The table lists maximum gap near the Fermi level and maximum atomic spin moment for 9 point defects in crystals that contain sulfur. All values were calculated with PBE in SIESTA 5.4.2.

```
crystal    crystal structure                                      defect  max. gap near the Fermi level (eV)  max. spin moment of an atom (μB)
CrCuS2                   R3m                  Zn-doped, cell of 28 atoms                                 0.7                              2.86
Mo3Se2S4                   –            I-doped, sheet, cell of 27 atoms                                 1.1                              0.54
NaS2                   I-42d  Na vacancy (4-fold site), cell of 23 atoms                                 1.8                              0.13
MoSeS                      –                              12.5% P, sheet                                 1.2                              0.34
MgZnSeS                 Pmm2                  Sb-doped, cell of 32 atoms                                 1.1                              0.50
Ca2ZrHfS6                 R3                   P-doped, cell of 30 atoms                                 0.6                              0.60
MgCdS2                  P3m1                Cd vacancy, cell of 35 atoms                                 2.0                              0.38
SnS2                       –           As-doped, sheet, cell of 36 atoms                                 1.1                              0.35
Zn2SeS                   R3m            H interstitial, cell of 29 atoms                                 1.2                              0.31
```

Crystals with a larger maximum atomic spin moment tend to have a smaller maximum gap near the Fermi level. The Cd vacancy in MgCdS2 and the H interstitial in Zn2SeS go against this. The Cd vacancy in MgCdS2 has the larger maximum atomic spin moment (0.38 μB against 0.31 μB) but the larger maximum gap near the Fermi level (2.0 eV against 1.2 eV).